Below are 11 crystals that contain iridium with their maximum atomic spin moment and degree of spin polarisation near the Fermi level. All values are calculated, with r2SCAN in VASP. All calculations start from structures that I relaxed earlier with PBEsol.

```
crystal     structure  max. spin moment of an atom (μB)  degree of spin polarisation (%)
MnCoNi5Ir        Pmmm                              3.66                               45
CrFeIr4Ge2       R-3m                              3.31                               17
Fe2Ir7          P-31m                              3.05                                7
AlFe2Ir        P4/mmm                              2.46                                9
Co2RhIr          R-3m                              2.09                               51
Co4PdPt2Ir       P2/m                              2.08                               62
CoIr2Ru3        P-3m1                              1.90                                6
AlCoNiIr         Pmmm                              1.80                               44
CoIr5Si2Ge         Pm                              1.44                                8
Al3CoIr4         P3m1                              1.33                                8
Ni3Ir            Pmm2                              0.83                               56
```

In this table the highest degree of spin polarisation near the Fermi level belongs to Co4PdPt2Ir, with 62 %, and the lowest degree of spin polarisation near the Fermi level to CoIr2Ru3, with 6 %. I see no clear relation between the degree of spin polarisation near the Fermi level and the maximum atomic spin moment in this table. A mean degree of spin polarisation near the Fermi level of 48 % is found for the 3 crystals that contain nickel, against 21 % for the remaining ones.